## Density and lattice parameter a for crystals with the Heusler structure that contain ruthenium

Calculated values (optB88-vdW, VASP) of the density and lattice parameter a are tabulated for 6 crystals with the Heusler structure that contain ruthenium. The mean atomic mass is not a calculated result. It follows from the formula.

| crystal | mean atomic mass (u) | density (g/cm³) | a (Å) |
|---|---|---|---|
| TaAlRu2 | 102.52 | 11.528 | 6.1822 |
| AlRu2Mo | 81.27 | 9.435 | 6.1166 |
| TiNbRu2 | 85.73 | 9.286 | 6.2597 |
| AlGaRu2 | 74.71 | 9.063 | 6.0278 |
| NbAlRu2 | 80.51 | 9.048 | 6.1833 |
| TiAlRu2 | 69.25 | 8.180 | 6.0816 |

The mean atomic mass and the lattice parameter a tend to increase together. An exception is TaAlRu2: its mean atomic mass is higher than that of TiNbRu2 (102.52 u against 85.73 u), yet its lattice parameter a is smaller (6.1822 Å against 6.2597 Å).